### Calculated distance to the site's neighbours, substitution energy, gap between filled and empty levels and change in volume per atom of point defects in crystals that contain oxygen

Below are calculated values of distance to the site's neighbours, substitution energy, gap between filled and empty levels and change in volume per atom for 12 point defects in crystals that contain oxygen. All calculations used r2SCAN in the unnamed plane-wave code.

```
crystal    crystal structure                      defect  mean distance to neighbours (Å)  substitution energy (eV)  gap between filled and empty levels (eV)  change in volume (%)
BaTiO3                  P4mm  Si-doped, cell of 30 atoms                           2.3934                      9.95                                      0.62                  10.4
BiFeO3                   R3c  Au-doped, cell of 40 atoms                           2.1740                      5.23                                      1.23                   2.0
InGaZnO4                 R3m  Li-doped, cell of 49 atoms                           2.0479                      3.75                                      0.00                  -0.3
MgGa2O4                 Imma  In-doped, cell of 56 atoms                           2.0396                      1.04                                      3.30                   1.5
InCuO2                  R-3m  Al-doped, cell of 28 atoms                           1.9478                     -3.29                                      0.81                  -4.3
BaO                NiAs type  Ca-doped, cell of 36 atoms                           2.5444                     -0.08                                      2.92                  -1.8
SrCaTi2O6              I-42m  Bi-doped, cell of 40 atoms                           2.5571                      5.93                                      0.00                   0.9
Mg2GeO4               spinel  In-doped, cell of 56 atoms                           2.0352                      3.28                                      0.00                   2.2
PbO2                    Pbcn  Ga-doped, cell of 24 atoms                           2.0093                     -0.59                                      0.00                  -2.9
BaZrO3                I4/mcm  La-doped, cell of 30 atoms                           2.3372                      4.38                                      0.00                   3.9
GaInO3              P6_3/mmc  Al-doped, cell of 40 atoms                           1.9876                     -2.82                                      2.30                  -2.3
ZrO2                  P2_1/c  Si-doped, cell of 24 atoms                           2.2877                      9.70                                      1.14                   3.0
```

Sorting by gap between filled and empty levels gives no clear ordering of the substitution energy. Mean gap between filled and empty levels: 1.87 eV for the 3 crystals that contain gallium, 0.75 eV for the rest.

Each defect is neutral, and its energy is taken with respect to the pure elements as the source or sink of atoms.